I ran rSCAN calculations in GPAW for 12 films that contain gallium, and the table gives their band gap and ionisation energy. The geometries come from a prior relaxation carried out with PBEsol.

```
crystal           crystal structure                     film  band gap (eV)  ionisation energy (eV)
AlGaO3(100)                    C2/m                   11.8 Å            4.0                   7.556
GaInS3(010)                      Cc                    6.7 Å            2.0                   6.740
Ga2O3(0001)                    R-3c                    4.5 Å            3.0                   6.561
GaAlP2(100)                  Pmn2_1                    3.8 Å            2.4                   6.198
GaP(11-20)                 wurtzite                    5.7 Å            1.3                   5.973
AlGa2AsP2(11-20)               P3m1                    7.8 Å            1.5                   5.692
AlGa3SbAs3(010)                  Cm                    4.1 Å            1.8                   5.489
GaInN2(010)                       –  12 Å, In at the surface            0.8                   5.358
GaInCu2O4(10-10)              P-3m1                    5.4 Å            0.7                   5.229
GaAs(10-10)                wurtzite                   13.8 Å            1.2                   5.187
Ga4Sb2AsP(010)                   Cm                    8.3 Å            1.1                   5.106
YGa2InN4(010)                     –   12 Å, Y at the surface            0.9                   3.130
```

- Of the crystals in the table, AlGaO3(100) has the largest band gap, at 4.0 eV, and GaInCu2O4(10-10) has the smallest band gap, at 0.7 eV.
- Crystals with a higher ionisation energy mostly have a larger band gap as well.
- The tendency does not hold for GaP(11-20) and AlGa3SbAs3(010). With 5.973 eV against 5.489 eV, GaP(11-20) has the higher ionisation energy, but its band gap, 1.3 eV, is smaller than that of AlGa3SbAs3(010), 1.8 eV.
- The same kind of exception appears when I compare GaInN2(010) with GaAs(10-10). The ionisation energy of GaInN2(010) is 5.358 eV and that of GaAs(10-10) is 5.187 eV, so GaInN2(010) has the higher ionisation energy. Even so, the band gap of GaInN2(010) (0.8 eV) is smaller than that of GaAs(10-10) (1.2 eV).